rev-vdW-DF2 calculations in VASP gave the outward shift of the neighbours and gap between filled and empty levels listed here for 15 point defects in crystals that contain sulfur.

```
crystal,crystal structure,defect,mean outward shift of neighbours (Å),gap between filled and empty levels (eV)
Mo2TeSe2S,P3m1,"S-on-Te antisite, cell of 24 atoms",-0.052,0.5
WMo3S8,Pmm2,"W-on-Mo antisite (site 2 of 3), cell of 24 atoms",0.001,0.8
W3Se2S4,Cm,"W vacancy (next to 5 S and 1 Se), cell of 26 atoms",-0.002,0.0
ZnCdHgS3,C2,"Hg-on-S antisite (site 1 of 4), cell of 24 atoms",0.211,0.0
BiSCl,Pnma,"Bi vacancy, cell of 23 atoms",-0.514,0.2
PtSnSe3S,Pm,"S vacancy (next to 2 Pt and 1 Sn), cell of 23 atoms",0.086,0.0
PdPtSe2S2,P2_1,"Pt vacancy, cell of 23 atoms",0.063,0.0
WMoSe2S2,P-6m2,"Mo-on-S antisite, cell of 24 atoms",-0.073,0.1
PtSnSe2S2,P2/m,"Pt-on-Se antisite, cell of 24 atoms",-0.226,0.6
MnPS3,C2/m,"Mn vacancy, cell of 29 atoms",0.081,0.0
NiPS3,C2/m,"Ni-on-S antisite (site 2 of 2), cell of 30 atoms",-0.278,0.2
Ge3SnS4,Pm,"S vacancy (site 1 of 4), cell of 31 atoms",-0.310,0.8
W3MoSe4S4,Pmm2,"Se-on-W antisite (site 3 of 3), cell of 24 atoms",0.143,0.0
W2SeS3,P3m1,"Se vacancy, cell of 23 atoms",-0.067,0.5
MoSnS4,P-6m2,"S-on-Sn antisite, +2.4% biaxial strain in the (0001) plane, cell of 24 atoms",-0.047,0.0
```

On the whole, the outward shift of the neighbours is smaller where the gap between filled and empty levels is larger. The W-on-Mo antisite in WMo3S8 goes against this: its gap between filled and empty levels is larger than that of the Bi vacancy in BiSCl (0.8 eV against 0.2 eV), yet its outward shift of the neighbours is larger (0.001 Å against -0.514 Å). The Hg-on-S antisite in ZnCdHgS3 tops the table in outward shift of the neighbours with 0.211 Å, while the Bi vacancy in BiSCl is at the bottom with -0.514 Å.